Listed here are 9 films with (100) faces with their ionisation energy, band gap and electron affinity, all calculated with r2SCAN using VASP.

| crystal | crystal structure | film | ionisation energy (eV) | band gap (eV) | electron affinity (eV) |
|---|---|---|---|---|---|
| PbO2(100) | rutile | 5.0 Å | 8.050 | 1.13 | 6.92 |
| Cd5Se4S(100) | Imm2 | 6.5 Å | 5.918 | 1.93 | 3.99 |
| BeCdSn2P4(100) | I-4 | 8.5 Å | 4.973 | 1.07 | 3.90 |
| Ag3PS4(100) | Pmn2_1 | 15.1 Å | 5.759 | 2.01 | 3.75 |
| Al4GaSb5(100) | Imm2 | 4.4 Å | 5.319 | 1.65 | 3.67 |
| HfWO4(100) | P4/nmm | 3.5 Å | 3.875 | 0.27 | 3.60 |
| SiC(100) | C2/m | 14.9 Å | 4.276 | 0.77 | 3.50 |
| NaCuSe(100) | P4/nmm | 4.0 Å | 2.724 | 0.37 | 2.36 |
| LaClO(100) | P4/nmm | 12.4 Å | 5.880 | 4.60 | 1.28 |

The values of ionisation energy span the interval between NaCuSe(100), with 2.724 eV, and PbO2(100), with 8.050 eV. Where the band gap is larger, the ionisation energy is generally higher too. One departure from the tendency involves Ag3PS4(100) and PbO2(100). Although Ag3PS4(100) has the larger band gap of the two, at 2.01 eV against 1.13 eV, its ionisation energy of 5.759 eV is lower than the 8.050 eV of PbO2(100).